The following table gives the densities of 16 crystals that contain molybdenum. The values are results of MACE-MPA-0 calculations carried out in MACE. The mean atomic mass is not a calculated result. It follows directly from the chemical formula.

```json
[
  {"crystal": "Ta3Mo5 (Pmmm)", "mean atomic mass (u)": 127.82, "density (g/cm³)": 12.81},
  {"crystal": "Hf2WMoSi8 (C222)", "mean atomic mass (u)": 71.79, "density (g/cm³)": 8.04},
  {"crystal": "TaNbMo2P4 (Pmm2)", "mean atomic mass (u)": 73.71, "density (g/cm³)": 8.29},
  {"crystal": "MoN (P-62m)", "mean atomic mass (u)": 54.98, "density (g/cm³)": 8.39},
  {"crystal": "NbPt2Mo (Pm)", "mean atomic mass (u)": 144.75, "density (g/cm³)": 15.10},
  {"crystal": "TiMoN2 (P-3m1)", "mean atomic mass (u)": 42.96, "density (g/cm³)": 7.22},
  {"crystal": "W4Mo (R-3m)", "mean atomic mass (u)": 166.26, "density (g/cm³)": 17.31},
  {"crystal": "PtMo (P4/mmm)", "mean atomic mass (u)": 145.52, "density (g/cm³)": 15.68},
  {"crystal": "TiTaMo2 (Cmm2)", "mean atomic mass (u)": 105.18, "density (g/cm³)": 10.53},
  {"crystal": "Cs2MoCl6 (Fm-3m)", "mean atomic mass (u)": 63.83, "density (g/cm³)": 3.04},
  {"crystal": "Au3Mo (Fm-3m)", "mean atomic mass (u)": 171.72, "density (g/cm³)": 16.29},
  {"crystal": "Ta4Co2WMo (P4/mmm)", "mean atomic mass (u)": 140.18, "density (g/cm³)": 14.90},
  {"crystal": "TiNbMo2N4 (Pmmm)", "mean atomic mass (u)": 48.59, "density (g/cm³)": 7.82},
  {"crystal": "AlWMo2N4 (Cm)", "mean atomic mass (u)": 57.34, "density (g/cm³)": 7.98},
  {"crystal": "WMo5 (P4/mmm)", "mean atomic mass (u)": 110.60, "density (g/cm³)": 11.68},
  {"crystal": "TiCu2Mo (Pmn2_1)", "mean atomic mass (u)": 67.73, "density (g/cm³)": 7.96}
]
```

The mean atomic mass and the density broadly go together: crystals whose mean atomic mass is higher mostly have a higher density. An exception is TiCu2Mo: its mean atomic mass is higher than that of MoN (67.73 u against 54.98 u), yet its density is lower (7.96 g/cm³ against 8.39 g/cm³). The lower density of TiCu2Mo compared with MoN, despite its heavier atoms, is explained by the volume per atom: 14.1 Å³ for TiCu2Mo against 10.9 Å³ for MoN. Of the crystals in the table, W4Mo has the highest density, at 17.31 g/cm³, and Cs2MoCl6 the lowest, at 3.04 g/cm³. Averaged over the 4 crystals that contain nitrogen, the density is 7.85 g/cm³, against 11.80 g/cm³ for the others.